### Crystals that contain phosphorus: volume per atom and transverse speed of sound

The table lists volume per atom and transverse speed of sound for 14 crystals that contain phosphorus, calculated with PBEsol in VASP. The column of mean atomic mass follows directly from each formula.

| crystal | volume per atom (Å³) | transverse speed of sound (km/s) | mean atomic mass (u) |
|---|---|---|---|
| Al2PN (Pmn2_1) | 14.6 | 4.249 | 24.74 |
| Co2P (antifluorite) | 11.0 | 3.965 | 49.61 |
| AlGaInP3 (P3m1) | 21.9 | 3.259 | 50.74 |
| LiNi2P2 (I4/mmm) | 12.6 | 3.085 | 37.25 |
| GaInP2 (P3m1) | 22.7 | 2.955 | 61.62 |
| Ga4Sb2AsP (Cm) | 24.7 | 2.687 | 78.54 |
| LaP (NiAs type) | 27.5 | 2.665 | 84.94 |
| AlIn2As2P (Cm) | 25.3 | 2.607 | 72.91 |
| MgAs3P (Pc) | 22.1 | 2.586 | 56.01 |
| K2Mg2SbP (Imma) | 28.2 | 2.440 | 46.59 |
| Cd4P6ICl (C2) | 22.7 | 2.300 | 66.49 |
| In6As5P (P3m1) | 27.8 | 2.194 | 91.21 |
| In4Sb3P (P-4m2) | 32.1 | 2.020 | 106.94 |
| RbK3ZnP2 (R3m) | 34.4 | 1.885 | 47.16 |

A larger volume per atom tends to go with a lower transverse speed of sound. LaP and Cd4P6ICl break the pattern. The volume per atom of LaP is larger (27.5 Å³ against 22.7 Å³), but its transverse speed of sound is higher (2.665 km/s against 2.300 km/s).

These calculations do not show whether all of these crystals can be made. Some exist only on paper.